Table of minimum optical phonon frequency and bulk modulus for crystals that contain niobium

For 9 crystals that contain niobium we calculated minimum optical phonon frequency and bulk modulus with PET-OMAD-S, using UPET 0.3.1, and collected the results in the table.

| crystal | structure | min. optical phonon at Γ (cm⁻¹) | bulk modulus (GPa) |
|---|---|---|---|
| NbIr3 | Cu3Au type | 136.4 | 304.2 |
| Ti4NbN5 | C2/m | 100.5 | 270.9 |
| Zr2HfNbN4 | Cmmm | 64.9 | 259.3 |
| NbWMo5 | Fmm2 | 55.1 | 246.7 |
| TaNb2WB4 | R3m | 107.2 | 239.5 |
| TaNb3P4 | Pmm2 | 76.3 | 182.8 |
| LiNbO2 | P6_3/mmc | 68.6 | 153.6 |
| ZrTi2NbSi8 | Pm | 141.7 | 136.1 |
| Ti3NbSi2Ge2 | Pmmm | -41.7 | 134.4 |

No crystal here exceeds the minimum optical phonon frequency of ZrTi2NbSi8, which is 141.7 cm⁻¹, and none falls below that of Ti3NbSi2Ge2, which is -41.7 cm⁻¹. Sorting the crystals by bulk modulus leaves the minimum optical phonon frequencies without a clear trend. For ZrTi2NbSi8 and Ti3NbSi2Ge2 the bulk modulus is almost the same, 136.1 GPa and 134.4 GPa, but the minimum optical phonon frequencies differ clearly, at 141.7 cm⁻¹ and -41.7 cm⁻¹. One point on the frequencies listed: a negative number marks an imaginary frequency, and that means the crystal is not stable in the structure shown.